Table of Fermi velocity, degree of spin polarisation near the Fermi level and net spin moment per atom: crystals that contain cobalt

We ran r2SCAN calculations in VASP for 11 crystals that contain cobalt, and the table shows the resulting Fermi velocity, degree of spin polarisation near the Fermi level and net spin moment per atom. The geometries going into these calculations come from a prior relaxation with PBEsol.

```
crystal	structure	mean Fermi velocity (×10⁵ m/s)	degree of spin polarisation (%)	net moment per atom (μB)
Fe2CoNi	I4/mmm	3.27	71.8	1.944
Co2NiPt	Pmmm	3.49	63.3	1.247
FeCo2Cu	P4/mmm	4.77	46.1	1.593
CoNi2Pd	R3m	3.27	73.7	0.907
MnCo	CsCl type	3.48	84.9	2.028
Fe2CoPt	Cmmm	3.31	67.7	1.969
MnCoNi2	F-43m	2.45	70.0	1.681
CoAg	P3m1	5.25	49.7	0.927
Co2NiPd	Pmmm	3.37	70.0	1.230
GaCoCu2	Heusler	3.01	64.2	0.348
Mn2CoIr	C2/m	2.60	20.3	1.761
```

If you compare degree of spin polarisation near the Fermi level with net spin moment per atom row by row, no consistent trend shows up. If you split the table, the 3 crystals that contain iron come to a mean net spin moment per atom of 1.835 μB, compared with 1.266 μB for the rest.